For 11 films with (11-20) faces that contain silicon I calculated the density of states near the Fermi level, mean nearest-neighbour distance and work function with PBEsol, using GPAW, and the following table sets out the results.

| crystal | crystal structure | film | DOS within 0.2 eV of the Fermi level (states/eV per atom) | mean nearest-neighbour distance (Å) | work function (eV) |
|---|---|---|---|---|---|
| SiGe2C(11-20) | P3m1 | 3.5 Å | 0.12 | 1.95 | 4.5 |
| Si2GeSnC2(11-20) | P3m1 | 5.2 Å | 0.31 | 1.96 | 4.7 |
| Si3C(11-20) | R3m | 8.3 Å | 0.28 | 2.00 | 4.7 |
| Li2Si(11-20) | R-3m | 4.3 Å | 0.28 | 2.45 | 3.1 |
| YSi2(11-20) | P6/mmm | 10.2 Å | 0.38 | 2.56 | 3.9 |
| TiTaSi2(11-20) | P-6m2 | 8.7 Å | 0.67 | 2.56 | 3.6 |
| CaYAl4Si4(11-20) | – | 8 Å, Y at the surface | 0.46 | 2.58 | 4.0 |
| CaSi2(11-20) | – | 8 Å, Ca at the surface | 0.34 | 2.62 | 3.9 |
| CaAlSi(11-20) | – | 10 Å, Ca at the surface | 0.47 | 2.68 | 4.2 |
| Ba3Ca2Si10(11-20) | – | 10 Å, Ca at the surface | 0.37 | 2.72 | 4.0 |
| CaMgSi(11-20) | – | 9 Å, Mg at the surface | 0.61 | 2.79 | 3.8 |

As a rough rule, the larger the mean nearest-neighbour distance, the higher the density of states near the Fermi level, with some exceptions. Not every pair fits. For Ba3Ca2Si10(11-20) and TiTaSi2(11-20) the mean nearest-neighbour distance is 2.72 Å and 2.56 Å, the density of states near the Fermi level 0.37 states/eV per atom and 0.67 states/eV per atom, so Ba3Ca2Si10(11-20) has the lower density of states near the Fermi level in spite of its larger mean nearest-neighbour distance. If we sort the table by density of states near the Fermi level, SiGe2C(11-20) comes at one end with 0.12 states/eV per atom and TiTaSi2(11-20) at the other with 0.67 states/eV per atom. The mean density of states near the Fermi level is 0.24 states/eV per atom for the 3 crystals that contain carbon and 0.45 states/eV per atom for all others.